**Films with (001) faces: mean nearest-neighbour distance and surface energy**

The table lists mean nearest-neighbour distance and surface energy for 13 films with (001) faces, calculated with SevenNet-l3i5+D3(BJ) in SevenNet 0.13.0.

\begin{tabular}{lrrrr}
\hline
crystal & crystal structure & film & mean nearest-neighbour distance (Å) & surface energy (J/m²) \\
\hline
KF(001) & rock salt & 16.3 Å & 2.66 & 0.339 \\
CdAs(001) & Pbca & 8.2 Å & 2.56 & 0.597 \\
Ba2PbO4(001) & I4/mmm & 20.1 Å & 2.32 & 0.713 \\
Ba2HfO4(001) & I4/mmm & 6.8 Å & 2.32 & 0.722 \\
BaLa2HfO6(001) & P2\_1/c & 17.4 Å & 2.19 & 1.158 \\
SiGeO4(001) & P2\_1/c & 4.7 Å & 1.66 & 1.225 \\
TiO2(001) & I4\_1/amd & 14.3 Å & 1.94 & 1.332 \\
ZrO2(001) & P2\_1/c & 5.2 Å & 2.00 & 1.369 \\
ScTaO4(001) & P2/c & 5.2 Å & 1.91 & 1.436 \\
MgTi2O5(001) & Cmcm & 4.9 Å & 1.82 & 1.443 \\
ScAlO3(001) & C2/m & 17.3 Å & 1.82 & 1.878 \\
BeO(001) & P4\_2/mnm & 4.0 Å & 1.58 & 2.191 \\
HfTiO4(001) & P2\_1 & 5.1 Å & 1.88 & 2.482 \\
\hline
\end{tabular}

A larger mean nearest-neighbour distance generally goes with a lower surface energy here, though not in every case. ScTaO4(001) and SiGeO4(001) go against this: ScTaO4(001) has the larger mean nearest-neighbour distance (1.91 Å against 1.66 Å) but the higher surface energy (1.436 J/m² against 1.225 J/m²).